# Table of formation energy, volume per atom and band gap for crystals of space group R-3

The table lists the formation energy, volume per atom and band gap of 13 crystals of space group R-3, calculated with LDA in CP2K.

\begin{tabular}{lrrr}
\hline
crystal & formation energy (eV/atom) & volume per atom (Å³) & band gap (eV) \\
\hline
MgTiB2O6 & -2.956 & 8.90 & 3.01 \\
Al3GaO6 & -2.983 & 9.10 & 4.95 \\
Na2MgC2O6 & -2.091 & 10.02 & 4.43 \\
MgCdC2O6 & -1.908 & 10.05 & 3.77 \\
Sc2GaInO6 & -2.907 & 11.11 & 3.71 \\
CaGeO3 & -2.568 & 11.26 & 4.16 \\
Sc2O3 & -3.857 & 11.79 & 4.13 \\
La2ZnSnO6 & -2.740 & 12.58 & 3.23 \\
CaSnO3 & -2.500 & 12.96 & 3.25 \\
CaPbO3 & -2.078 & 13.77 & 1.90 \\
Cr2Se3 & -0.483 & 17.91 & 0.00 \\
CoPSe3 & -0.190 & 18.78 & 0.00 \\
BiI3 & -0.821 & 40.42 & 2.21 \\
\hline
\end{tabular}

Of the crystals in the table, CoPSe3 had the highest formation energy (-0.190 eV/atom) and Sc2O3 the lowest formation energy (-3.857 eV/atom). The formation energy tended to be higher where the volume per atom was larger, with some exceptions.

An exception was Sc2O3, whose volume per atom of 11.79 Å³ exceeded the 10.02 Å³ of Na2MgC2O6, while its formation energy of -3.857 eV/atom was lower than the -2.091 eV/atom of Na2MgC2O6. The 10 crystals that contain oxygen had a mean formation energy of -2.659 eV/atom, compared with -0.498 eV/atom for the remainder.

Band gaps calculated with LDA are usually smaller than measured ones. LDA usually gives volumes slightly smaller than measured, and so densities slightly too high.